### Defect formation energy, outward shift of the neighbours and maximum shift of a host atom of point defects in crystals that contain oxygen

The table below gathers 9 point defects in crystals that contain oxygen and gives their defect formation energy, outward shift of the neighbours and maximum shift of a host atom, all calculated with PET-OMat-S in UPET 0.3.1.

```
crystal     crystal structure                                      defect  defect formation energy (eV)  mean outward shift of neighbours (Å)  max. shift of a host atom (Å)
CuAgO                    Cmme         Cu-on-Ag antisite, cell of 24 atoms                          -0.3                                -0.275                            0.3
AlInO3                    R3m                In vacancy, cell of 34 atoms                           7.5                                 0.221                            0.3
MgZn4O5                  Imm2  Zn vacancy (site 1 of 2), cell of 29 atoms                           5.5                                 0.230                            0.3
Mg2SiGeO6                  R3         Mg-on-Si antisite, cell of 40 atoms                           5.3                                 0.206                            0.2
Al2O3                    C2/m  Al vacancy (4-fold site), cell of 29 atoms                          11.9                                 0.120                            0.2
MgZnGe2O6              Pmc2_1         Mg-on-Zn antisite, cell of 40 atoms                          -2.8                                 0.006                            0.1
ZrHfCO                    R3m         Zr-on-Hf antisite, cell of 28 atoms                          -0.1                                 0.050                            0.1
ScIn2Cu3O6               C2/m         Sc-on-In antisite, cell of 36 atoms                          -4.9                                -0.057                            0.1
MgZnO2                   R-3m         Mg-on-Zn antisite, cell of 28 atoms                          -2.9                                -0.027                            0.0
```

There is a general trend linking the two properties. Crystals whose defect formation energy is higher mostly have an outward shift of the neighbours that is larger too. Not every crystal follows suit. Although the Cu-on-Ag antisite in CuAgO exceeds the Mg-on-Zn antisite in MgZnO2 in defect formation energy, with -0.3 eV against -2.9 eV, its outward shift of the neighbours of -0.275 Å is smaller than that of the Mg-on-Zn antisite in MgZnO2, which is -0.027 Å. At one end of the range stands the Zn vacancy in MgZn4O5, whose outward shift of the neighbours of 0.230 Å is the largest here. At the other end is the Cu-on-Ag antisite in CuAgO, with -0.275 Å. Here the defects carry no charge, and their energies are calculated for exchange of atoms with the pure elements.